# Crystals that contain aluminium, with elastic constant C11, elastic constant C12 and elastic constant C13

Listed: elastic constant C11, elastic constant C12 and elastic constant C13 of 14 crystals that contain aluminium, computed with PET-MAD-S 1.6 in UPET.

| crystal | structure | C11 (GPa) | C12 (GPa) | C13 (GPa) |
|---|---|---|---|---|
| VAlGe2 | R3m | 101.93 | 82.51 | 29.4 |
| AlAuTe2 | R-3m | 103.05 | 55.41 | 52.8 |
| Li2AlInSe4 | I-4 | 49.70 | 24.07 | 30.8 |
| TiAl2Rh | P3m1 | 186.99 | 59.04 | 78.8 |
| Sc4AlN5 | I4/m | 420.73 | 109.36 | 104.1 |
| KAlF4 | I-4m2 | 49.04 | 25.79 | 15.2 |
| YSc3AlN5 | R3m | 383.96 | 111.71 | 79.9 |
| AlGaIn2O6 | R3 | 359.83 | 170.11 | 121.2 |
| Th3Al2 | P4/mbm | 105.18 | 37.35 | 57.0 |
| Ti2VAlO8 | I-4 | 431.36 | 176.14 | 104.4 |
| AlCuAg2 | I-4m2 | 110.26 | 104.98 | 95.0 |
| Al3Mo2 | I4/mmm | 178.92 | 137.16 | 85.4 |
| ScAl2BAs4 | P3m1 | 109.38 | 40.14 | 45.6 |
| YAlN2 | P-4m2 | 242.55 | 79.77 | 135.3 |

The elastic constant C11 ranges from 49.04 GPa for KAlF4 to 431.36 GPa for Ti2VAlO8. Where the elastic constant C11 is higher, the elastic constant C13 is usually higher as well. Against this trend, the elastic constant C13 of Sc4AlN5 (104.1 GPa) is lower than that of YAlN2 (135.3 GPa), even though the elastic constant C11 of Sc4AlN5 (420.73 GPa) is higher than that of YAlN2 (242.55 GPa).